## Formation energy, mean nearest-neighbour distance and density of states near the Fermi level of crystals of space group Cmmm

We begin with a table of 11 crystals of space group Cmmm and their formation energy, mean nearest-neighbour distance and density of states near the Fermi level. The values come from calculations with PBEsol, carried out in GPAW. The mean atomic mass follows from the formula alone, so it is not among the calculated results.

```
crystal     mean atomic mass (u)  formation energy (eV/atom)  mean nearest-neighbour distance (Å)  DOS within 0.2 eV of the Fermi level (states/eV per atom)
TaNb                      136.93                       0.000                                2.838                                                      1.380
In3Ni2Cu                   87.57                      -0.182                                2.600                                                      0.429
Hf3TiSi4                   86.96                      -0.556                                2.596                                                      0.277
Al4NiIr2Ru                 81.52                      -0.809                                2.544                                                      0.306
Al4CuIr                    60.62                      -0.325                                2.529                                                      0.374
Al4CuRh                    45.73                      -0.352                                2.521                                                      0.404
NaLiTa2S6                  58.42                      -0.948                                2.487                                                      0.193
ZrHfCo4Ge4                 79.60                      -0.521                                2.410                                                      0.635
W2Te3O3                    99.81                      -0.836                                2.186                                                      0.431
HfTiN                      80.12                      -1.393                                2.122                                                      0.459
SrCu2O3                    43.78                      -1.341                                2.019                                                      0.305
```

Among the crystals in the table, TaNb has the largest mean nearest-neighbour distance (2.838 Å), and SrCu2O3 has the smallest mean nearest-neighbour distance (2.019 Å). There is a tendency in the table for the mean nearest-neighbour distance to be larger where the formation energy is higher. An exception is Al4CuIr. Its formation energy (-0.325 eV/atom) is higher than that of Hf3TiSi4 (-0.556 eV/atom), while its mean nearest-neighbour distance (2.529 Å) is smaller than that of Hf3TiSi4 (2.596 Å). The tendency does not hold for Al4CuRh and Al4NiIr2Ru either. Of the two, Al4CuRh has the higher formation energy, -0.352 eV/atom against -0.809 eV/atom for Al4NiIr2Ru, while its mean nearest-neighbour distance, 2.521 Å, is smaller than the 2.544 Å found for Al4NiIr2Ru.